Crystals that contain cadmium: refractive index at 193 nm, extinction coefficient at 193 nm, reflectance at 589 nm and birefringence

The table below lists the refractive index at 193 nm, extinction coefficient at 193 nm, reflectance at 589 nm and birefringence of 6 crystals that contain cadmium, all calculated with PBEsol in VASP 6.6.1.

```
crystal           structure  refractive index at 193 nm  extinction coefficient at 193 nm  reflectance at 589 nm (%)  birefringence, extraordinary less ordinary index
KCdF3      cubic perovskite                         1.7                              0.53                          5                                            0.0000
RbCdF3     cubic perovskite                         1.8                              0.51                          5                                            0.0000
NaCdF3     cubic perovskite                         1.5                              0.49                          4                                            0.0000
ZnCdC2N4              P-3m1                         2.0                              1.36                         17                                            0.7977
CdCN2                  R-3m                         2.0                              1.19                         16                                            0.7350
Mg4ZnCdO6             P-3m1                         2.0                              0.54                         13                                            0.0015
```

In most of the table, the reflectance at 589 nm grows with the birefringence, so that a higher birefringence tends to come with a higher reflectance at 589 nm. If we take the 3 crystals that contain fluorine, their birefringence averages 0.0000. For the rest of the table the average is 0.5114.